**Table of effective hole mass and mean nearest-neighbour distance for crystals of three elements**

For 12 crystals of three elements, the effective hole mass and mean nearest-neighbour distance were calculated in SIESTA 5.4.2 with AM05, and the table collects the results. The mean atomic mass followed directly from the chemical formula.

| crystal | hole mass (mₑ) | mean nearest-neighbour distance (Å) | mean atomic mass (u) |
|---|---|---|---|
| CaSO4 (I4_1/a) | 4.49 | 1.6603 | 23 |
| ScAlO3 (R-3c) | 0.89 | 1.9150 | 24 |
| Mg3CdO4 (P3m1) | 1.10 | 2.0152 | 31 |
| Ca3PCl3 (Pm-3m) | 0.41 | 2.8217 | 37 |
| CsClO3 (R3m) | 2.80 | 1.8804 | 43 |
| ScTaO4 (I-4m2) | 1.91 | 1.9880 | 48 |
| ScTaO4 (Cmmm) | 2.02 | 1.9938 | 48 |
| TiNiGe (half-Heusler) | 0.88 | 2.4181 | 60 |
| Ca3BiCl3 (Pm-3m) | 0.32 | 2.9806 | 62 |
| Ga3As2P (P3m1) | 0.11 | 2.4169 | 65 |
| Al2In3As5 (I-4m2) | 0.08 | 2.5669 | 77 |
| CsGeBr3 (cubic perovskite) | 0.05 | 2.9971 | 89 |

The smallest effective hole mass in the table belonged to CsGeBr3 (0.05 mₑ), the largest to CaSO4 (4.49 mₑ). On the whole, the mean nearest-neighbour distance fell as the effective hole mass rose, though not in every case. One exception was Ca3PCl3: its effective hole mass was larger than that of Ga3As2P (0.41 mₑ against 0.11 mₑ), yet its mean nearest-neighbour distance was larger (2.8217 Å against 2.4169 Å). Taken as a group, the 6 crystals that contain oxygen averaged 2.20 mₑ in effective hole mass, the remaining ones 0.31 mₑ.